# Crystals that contain aluminium compared by effective hole mass, band gap and effective electron mass

This table brings together 11 crystals that contain aluminium and their effective hole mass, band gap and effective electron mass. The numbers come from PBE calculations run in VASP. The mean atomic mass is fixed by the formula, so it is not a calculated result like the rest.

\begin{tabular}{lrrrrr}
\hline
crystal & structure & hole mass (mₑ) & mean atomic mass (u) & band gap (eV) & electron mass (mₑ) \\
\hline
Al3Ga3As4P2 & Pmn2\_1 & 0.19 & 54.3 & 1.311 & 0.091 \\
Al2GaIn3P6 & P1 & 0.23 & 54.5 & 1.292 & 0.111 \\
Al4Ga3InAs2P6 & Cm & 0.25 & 48.0 & 1.262 & 0.198 \\
Al4As3P & I-42m & 0.26 & 45.5 & 1.403 & 0.314 \\
Y2ScAl3N6 & Pmmm & 0.28 & 32.3 & 0.816 & 0.133 \\
Al3InP4 & R3m & 0.34 & 40.0 & 1.229 & 0.347 \\
Al2In3P5 & Imm2 & 0.42 & 55.3 & 1.181 & 0.109 \\
Al3Ga2BN6 & P31m & 0.58 & 26.3 & 3.227 & 0.285 \\
Ba3AlAs3 & Cmce & 0.84 & 94.8 & 0.709 & 0.693 \\
ScAlBi2O6 & Imm2 & 1.29 & 58.6 & 1.705 & 0.668 \\
LuScAl2O6 & P2\_1/c & 1.31 & 37.0 & 3.072 & 0.432 \\
\hline
\end{tabular}

Of all the crystals in the table, LuScAl2O6 has the largest effective hole mass at 1.31 mₑ, while Al3Ga3As4P2 has the smallest effective hole mass at 0.19 mₑ. If you sort the crystals by effective electron mass, the effective hole mass generally climbs along with it, if not at every single step. Al4Ga3InAs2P6 goes against this: its effective electron mass is larger than that of Al2In3P5 (0.198 mₑ against 0.109 mₑ), yet its effective hole mass is smaller (0.25 mₑ against 0.42 mₑ). The 6 crystals that contain phosphorus have a mean effective hole mass of 0.28 mₑ. The others average 0.86 mₑ.